Ionisation energy, electron affinity and band gap of single layers

What follows is a table of ionisation energy, electron affinity and band gap for 10 single layers, computed with HSE06 in VASP 6.6.1. Structures came from an earlier relaxation with PBE.

| crystal | ionisation energy (eV) | electron affinity (eV) | band gap (eV) |
|---|---|---|---|
| GdLuBr6 | 8.40 | 3.0 | 5.4 |
| As2S3 | 6.65 | 3.4 | 3.3 |
| GeI2 | 6.50 | 3.7 | 2.8 |
| Sc4Se3S3 | 7.09 | 4.6 | 2.5 |
| GeSnS2 | 5.20 | 2.9 | 2.3 |
| Bi6Te6SeS2 | 5.97 | 4.5 | 1.5 |
| MnBi2Te4 | 5.40 | 3.9 | 1.5 |
| ZnBi2Te4 | 5.35 | 4.3 | 1.0 |
| Hf3TeS5 | 5.53 | 4.7 | 0.8 |
| InSbSe3 | 5.66 | 5.0 | 0.6 |

GdLuBr6 has the highest ionisation energy here (8.40 eV), and GeSnS2 the lowest (5.20 eV). By and large, the ionisation energy is higher for crystals whose band gap is larger. GeSnS2 goes against this: its band gap is larger than that of InSbSe3 (2.3 eV against 0.6 eV), yet its ionisation energy is lower, 5.20 eV against 5.66 eV. For the 4 entries that contain tellurium, the mean ionisation energy comes to 5.56 eV. The remaining crystals average 6.58 eV.